Below are shear modulus and maximum zone-centre phonon frequency without LO shift of 10 crystals of space group Fm-3m that contain oxygen, all computed with PBEsol in VASP.

| crystal | shear modulus (GPa) | max. phonon at Γ, no LO shift (cm⁻¹) |
|---|---|---|
| Ba2ScNbO6 | 98.6 | 793.46 |
| Sr6SnO8 | 54.5 | 484.25 |
| Ba2NaClO6 | 54.3 | 634.82 |
| Sr6GeO8 | 57.6 | 476.66 |
| Ba2CaWO6 | 67.3 | 836.06 |
| K2TaAsO6 | 139.2 | 859.62 |
| NaCeTi2O6 | 105.5 | 872.81 |
| BaTi2PbO6 | 107.5 | 766.24 |
| Rb2NbBiO6 | 100.7 | 755.77 |
| Ba2ZrSnO6 | 95.7 | 772.12 |

The shear modulus is mostly higher where the maximum zone-centre phonon frequency without LO shift is higher. Compare Ba2CaWO6 with BaTi2PbO6. With 836.06 cm⁻¹, Ba2CaWO6 has the higher maximum zone-centre phonon frequency without LO shift (against 766.24 cm⁻¹), yet its shear modulus of 67.3 GPa is lower than the 107.5 GPa of BaTi2PbO6. A further exception is Ba2NaClO6 against Sr6GeO8: its maximum zone-centre phonon frequency without LO shift is higher (634.82 cm⁻¹ against 476.66 cm⁻¹), but its shear modulus is lower (54.3 GPa against 57.6 GPa).